Calculated bulk modulus, mean nearest-neighbour distance, Young's modulus and formation energy for crystals that contain aluminium

The table lists the bulk modulus, mean nearest-neighbour distance, Young's modulus and formation energy of 14 crystals that contain aluminium, calculated with PET-OMat-S+D3(BJ) in UPET.

```
crystal            bulk modulus (GPa)  mean nearest-neighbour distance (Å)  Young's modulus (GPa)  formation energy (eV/atom)
ScAlN2 (Pmmn)                     232                                 2.07                    394                     -1.6963
Sc2AlIn2N5 (R3m)                  196                                 2.22                    304                     -1.0120
YAlGa2N4 (I-4)                    158                                 1.97                    159                     -0.9919
YAlInN3 (C2/m)                    183                                 2.20                    271                     -0.9409
AlGa2BN4 (P-42m)                  219                                 1.74                    349                     -0.8323
Al2Ga3InN6 (Cm)                   173                                 1.93                    250                     -0.7947
Al8Se5S3 (Cm)                      29                                 2.38                     44                     -0.7448
Al4P3N (Amm2)                      97                                 2.14                    127                     -0.6106
Al5GaSb2As4 (P1)                   65                                 2.49                     90                     -0.2620
AlIn2As2P (I-4m2)                  63                                 2.51                     78                     -0.2460
Al4Sb2AsP (P-42m)                  66                                 2.48                     88                     -0.2290
Al2SbAs (P3m1)                     62                                 2.52                     80                     -0.1926
Al4Sb3As (P-43m)                   58                                 2.56                     77                     -0.1258
Al5Ga3Sb8 (Cm)                     51                                 2.66                     73                     -0.0675
```

- As a tendency, the Young's modulus decreases as the formation energy increases, so crystals with a higher formation energy mostly show a lower Young's modulus.
- An exception is Al4Sb2AsP, whose formation energy of -0.2290 eV/atom is higher than that of Al8Se5S3 (-0.7448 eV/atom), while its Young's modulus, 88 GPa, is higher than that of Al8Se5S3, 44 GPa.
- The comparison of AlGa2BN4 and YAlGa2N4 gives one more exception. For AlGa2BN4, the formation energy is -0.8323 eV/atom and the Young's modulus is 349 GPa, while for YAlGa2N4 they are -0.9919 eV/atom and 159 GPa, so here the higher formation energy comes with a Young's modulus that is higher.
- The 7 crystals that contain nitrogen have a mean formation energy of -0.9827 eV/atom, while the others have one of -0.2668 eV/atom.